## Crystals that contain sulfur: formation energy, volume per atom and density

For 13 crystals that contain sulfur, the formation energy, volume per atom and density were calculated with PBE+D3(BJ) using VASP. The results are given in the table. The mean atomic mass is not a calculated result but follows directly from the chemical formula.

```
crystal,formation energy (eV/atom),volume per atom (Å³),mean atomic mass (u),density (g/cm³)
W2SeS3 (P-6m2),-0.840,17.99,90.5,8.4
Ta2WMoS8 (Pmm2),-1.058,18.07,74.8,6.9
WMoSe2S2 (R3m),-0.787,18.51,83.6,7.5
NbWSeS3 (C2/m),-0.954,18.67,75.3,6.7
Re2Mo2TeSe5S2 (P3m1),-0.408,19.31,95.9,8.2
ZrVSeS3 (P3m1),-1.188,19.78,52.9,4.4
PtPbS4 (P-3m1),-0.246,20.13,88.4,7.3
Mo4Te3Se2S3 (P3m1),-0.599,20.26,85.1,7.0
W2Sn2SeS7 (Pm),-0.389,20.37,75.7,6.2
CuHgS2 (P-6m2),0.016,21.19,82.1,6.4
Pt4Te4Se3S (P3m1),-0.375,21.36,130.0,10.1
NbTeS (P6_3mc),-0.783,22.16,84.2,6.3
Bi2Sb2Se5S (Pm),-0.340,26.81,108.8,6.7
```

With some exceptions, the crystals with a higher formation energy are also those with a larger volume per atom. Although the formation energy of PtPbS4 (-0.246 eV/atom) is higher than that of NbTeS (-0.783 eV/atom), the volume per atom of PtPbS4 (20.13 Å³) is smaller than that of NbTeS (22.16 Å³). Grouping the table by whether the crystals contain tungsten gives a mean formation energy of -0.806 eV/atom for those 5 crystals and -0.490 eV/atom for the others.